### Longitudinal speed of sound, Young's modulus and Debye temperature in a set of crystals that contain silver

The table below gives the longitudinal speed of sound, Young's modulus and Debye temperature of 7 crystals that contain silver, calculated with PET-MAD-S 1.6 in UPET 0.3.1. The mean atomic mass comes from the formula of each crystal rather than from the calculations.

| crystal | structure | longitudinal speed of sound (km/s) | Young's modulus (GPa) | elastic Debye temperature (K) | mean atomic mass (u) |
|---|---|---|---|---|---|
| Nb3AgPtW3 | Pmmm | 4.62 | 182 | 286 | 142 |
| Ag4PbP10 | R3m | 4.33 | 66 | 271 | 63 |
| MgAg2 | cubic Laves | 3.90 | 64 | 232 | 80 |
| Ba2Ag2BiAs | P-3m1 | 3.30 | 65 | 204 | 129 |
| Li2Ag3Au3 | P-3m1 | 3.13 | 61 | 182 | 116 |
| InTlAg2S4 | I-4 | 3.54 | 32 | 166 | 83 |
| Ag2BrF | R-3m | 3.10 | 31 | 159 | 79 |

Crystals with a higher Young's modulus tend to have a higher Debye temperature as well. For Ba2Ag2BiAs and MgAg2, the relation is reversed. The Young's modulus of Ba2Ag2BiAs is higher (65 GPa against 64 GPa), but its Debye temperature is lower (204 K against 232 K). Of all entries, Ag2BrF shows the lowest Young's modulus, 31 GPa, while Nb3AgPtW3 shows the highest, 182 GPa.